Minimum direct gap and mean nearest-neighbour distance of single layers

The table lists the minimum direct gap and mean nearest-neighbour distance of 10 single layers, calculated with PBE in VASP 6.6.1.

\begin{tabular}{lrr}
\hline
crystal & minimum direct gap (eV) & mean nearest-neighbour distance (Å) \\
\hline
CdHgI4 & 1.50 & 3.0417 \\
Bi2TeSeS & 1.23 & 2.9167 \\
GeSn3Se4 & 1.11 & 2.7639 \\
HfSn3Se4S4 & 0.84 & 2.6315 \\
Zr3TeS5 & 1.24 & 2.6093 \\
TaInSe2S2 & 0.45 & 2.5228 \\
Bi2S2O & 1.02 & 2.5197 \\
MgZnAsCl & 1.17 & 2.5057 \\
Pt3GeSe4 & 0.24 & 2.4999 \\
HfMoSnS6 & 0.31 & 2.4715 \\
\hline
\end{tabular}

There is a tendency for the minimum direct gap to be larger in crystals whose mean nearest-neighbour distance is larger. This does not hold for HfSn3Se4S4 and MgZnAsCl: HfSn3Se4S4 has the larger mean nearest-neighbour distance of the two, 2.6315 Å compared with 2.5057 Å, while its minimum direct gap of 0.84 eV is smaller than the 1.17 eV of MgZnAsCl. The mean nearest-neighbour distance is largest for CdHgI4 (3.0417 Å) and smallest for HfMoSnS6 (2.4715 Å). Although TaInSe2S2 and Bi2S2O are close in mean nearest-neighbour distance, at 2.5228 Å and 2.5197 Å, their minimum direct gap values of 0.45 eV and 1.02 eV are clearly different.